Here we turn to 7 crystals of space group Pnma. Their density and mean nearest-neighbour distance, as listed in the table, come from calculations with PET-OMAD-S performed in UPET 0.3.1. Strictly speaking, the mean atomic mass is not an outcome of the calculations but a consequence of the composition given by the formula.

```
crystal  density (g/cm³)  mean atomic mass (u)  mean nearest-neighbour distance (Å)
Sr2Sn              4.458                    98                                3.338
Ni4B3              7.775                    38                                1.987
ZrTe               7.623                   109                                2.865
ZrIrSi            10.929                   104                                2.554
MgCO3              2.907                    17                                1.446
Cs2S               4.303                    99                                3.376
ZrO2               3.261                    41                                1.991
```

At the upper end of the mean nearest-neighbour distance values stands Cs2S with 3.376 Å. The lower end is held by MgCO3, with 1.446 Å. The table shows a general tendency for the mean atomic mass to rise with the mean nearest-neighbour distance, even if individual crystals depart from it. The tendency is not without exceptions. Thus Sr2Sn has a larger mean nearest-neighbour distance than ZrIrSi (3.338 Å against 2.554 Å), yet its mean atomic mass is lower: 98 u compared with 104 u.